Table 1 lists the substitution energy and maximum gap near the Fermi level of 8 point defects in crystals that contain silicon. I calculated all values with PBE in the unnamed plane-wave code.

```
crystal    crystal structure                             defect  substitution energy (eV)  max. gap near the Fermi level (eV)
SiP                        –  As-doped, sheet, cell of 36 atoms                       0.2                                 1.8
Si2Ge                     Cm         Ga-doped, cell of 24 atoms                       0.4                                 0.4
VCoSi           half-Heusler         Fe-doped, cell of 48 atoms                       0.8                                 0.5
Si3Ge3N8                  Cc          C-doped, cell of 28 atoms                       2.5                                 2.2
SiGeO4                  Cmmm          N-doped, cell of 24 atoms                       4.3                                 1.9
Mg2SiGeO6                 R3         Ga-doped, cell of 40 atoms                       4.8                                 4.1
Si2GeO6                   C2         Ga-doped, cell of 36 atoms                       5.6                                 4.2
Si3SnO8                 Immm         Ag-doped, cell of 48 atoms                       9.4                                 2.5
```

As a rule, though not without exception, a crystal with a larger maximum gap near the Fermi level also has a higher substitution energy here. The trend breaks down for As-doped SiP relative to Ga-doped Si2Ge. Its maximum gap near the Fermi level is larger, at 1.8 eV against 0.4 eV, but its substitution energy is lower, at 0.2 eV against 0.4 eV. I find a mean maximum gap near the Fermi level of 3.2 eV for the 4 crystals that contain oxygen, and of 1.2 eV for the rest. The calculated maximum gap near the Fermi level is smallest for Ga-doped Si2Ge, with 0.4 eV, and largest for Ga-doped Si2GeO6, with 4.2 eV.